**Computed values for crystals of space group Pmm2 that contain silicon: formation energy, density and mean nearest-neighbour distance**

The table below lists the calculated formation energy, density and mean nearest-neighbour distance of 8 crystals of space group Pmm2 that contain silicon, obtained with r2SCAN in GPAW. The mean atomic mass in the table requires no calculation, since it follows from the formula. These calculations cannot show whether all of the crystals here can be made, and a few of them exist only on paper so far.

```
crystal     formation energy (eV/atom)  density (g/cm³)  mean atomic mass (u)  mean nearest-neighbour distance (Å)
W3MoSi7Ge                        -0.28            9.282                    76                                 2.59
TiNbW2Si4                        -0.19            8.500                    78                                 2.57
NiPdSiGe                         -0.27            8.087                    66                                 2.37
CoNiSiGe                         -0.16            7.602                    55                                 2.35
TiNbMo2Si4                       -0.30            6.188                    56                                 2.60
SnGeSiC                           0.46            5.318                    58                                 2.11
Si2SnC                            0.88            4.481                    47                                 2.21
Si5Sn3                            0.15            4.101                    62                                 2.48
```

Looking down the table, the crystals with a higher formation energy mostly show a smaller mean nearest-neighbour distance. Still, there are departures from the trend, such as TiNbW2Si4 and NiPdSiGe. Here TiNbW2Si4 has the higher formation energy, at -0.19 eV/atom against -0.27 eV/atom, while its mean nearest-neighbour distance is larger, at 2.57 Å against 2.37 Å.

The highest formation energy in the table belongs to Si2SnC (0.88 eV/atom), and the lowest to TiNbMo2Si4 (-0.30 eV/atom). The mean formation energy is 0.50 eV/atom among the 3 crystals that contain tin and -0.24 eV/atom among the rest.